Computed formation energies for a set of crystals of space group Imma

The table below lists the formation energies of 19 crystals of space group Imma, calculated with r2SCAN in GPAW 26.7.0. The mean atomic mass in the table is not a calculated result but follows directly from the chemical formula.

| crystal | mean atomic mass (u) | formation energy (eV/atom) |
|---|---|---|
| HfTiSe4 | 90.37 | -1.41 |
| BaCu2PbTe4 | 122.75 | -0.64 |
| CaTiO3 | 27.19 | -3.41 |
| CdPb3Te4 | 155.55 | -0.46 |
| BaPdS2 | 76.97 | -1.23 |
| ZrTaW | 152.00 | -0.07 |
| ZrNbW | 122.66 | -0.04 |
| TiNbN2 | 42.20 | -1.53 |
| ZrVW | 108.67 | -0.08 |
| ZrNbN2 | 53.04 | -1.54 |
| WSnTe4 | 135.49 | -0.03 |
| AlCuRu | 63.87 | -0.16 |
| YAlO3 | 32.78 | -3.60 |
| HfSnSe4 | 102.18 | -0.94 |
| GeSnTe2 | 111.63 | -0.11 |
| GeSnSe4 | 84.54 | -0.27 |
| PdPt | 150.75 | -0.02 |
| Li2BrCl | 32.31 | -1.94 |
| ZrWMo | 123.67 | -0.14 |

There is a broad tendency for a higher mean atomic mass to go with a higher formation energy. For CdPb3Te4 and ZrNbW the pattern is reversed: CdPb3Te4 has the higher mean atomic mass (155.55 u vs 122.66 u) but the lower formation energy (-0.46 eV/atom vs -0.04 eV/atom). No monotonic trend in the formation energy is seen when a single element is taken down its group: ZrVW -0.08 eV/atom, ZrNbW -0.04 eV/atom, ZrTaW -0.07 eV/atom.